**Calculated density and minimum direct gap of crystals of three elements**

For 10 crystals of three elements, the density and minimum direct gap were calculated with RPBE, using SIESTA. The results are given in the following table.

| crystal | structure | density (g/cm³) | minimum direct gap (eV) |
|---|---|---|---|
| SiCO4 | Cc | 2.679 | 6.747 |
| AlInP2 | R3m | 3.485 | 1.443 |
| Sc3AlO6 | R3 | 3.800 | 4.385 |
| MgCdSe2 | P3m1 | 4.165 | 1.479 |
| CdSeO4 | Cmcm | 4.574 | 1.589 |
| Cd2HgS3 | P6_3mc | 5.383 | 0.702 |
| Ba3SrO4 | Pm-3m | 5.409 | 2.475 |
| SiSn3C4 | P-43m | 5.912 | 1.735 |
| CdPb2S3 | P-3m1 | 6.626 | 1.006 |
| ZrHfO4 | P2_1/c | 7.019 | 3.629 |

The largest minimum direct gap in the table was found for SiCO4 (6.747 eV), the smallest for Cd2HgS3 (0.702 eV). No clear relation between the density and the minimum direct gap was evident in this table. The 5 crystals that contain oxygen had a mean minimum direct gap of 3.765 eV, against 1.273 eV for the others. As is usual for RPBE, volumes came out slightly large and densities therefore slightly low.